The table lists Young's modulus, bulk modulus and formation energy for 12 crystals of space group P-4m2, calculated with PET-MAD-S 1.6 in UPET.

| crystal | Young's modulus (GPa) | bulk modulus (GPa) | formation energy (eV/atom) |
|---|---|---|---|
| Al2In4Sb4PN | 67 | 58 | -0.0971 |
| ZrTa5Au2 | 144 | 156 | -0.0771 |
| CdPbAs2 | 50 | 50 | -0.0550 |
| Cd4TeSeS2 | 43 | 50 | -0.7269 |
| AlInP2 | 95 | 72 | -0.5375 |
| HfSiC2 | 166 | 170 | -0.1477 |
| Mg4Te3S | 38 | 39 | -1.1978 |
| KNa3Al2In2 | 37 | 27 | -0.0356 |
| Si2GeC | 185 | 124 | 0.2150 |
| RbYCdN2 | 54 | 42 | -0.4813 |
| HgCdSe2 | 38 | 47 | -0.5098 |
| AlIrMo6 | 273 | 197 | -0.1834 |

AlIrMo6 has the highest Young's modulus in the table, 273 GPa. The lowest Young's modulus, 37 GPa, belongs to KNa3Al2In2. The Young's modulus and the bulk modulus largely follow each other: a higher Young's modulus usually comes with a higher bulk modulus.

Against this tendency, RbYCdN2 has a higher Young's modulus than Cd4TeSeS2 (54 GPa against 43 GPa) and still a lower bulk modulus (42 GPa against 50 GPa). Of the crystals listed, 4 contain cadmium. Their mean Young's modulus is 46 GPa, compared with 126 GPa for the others.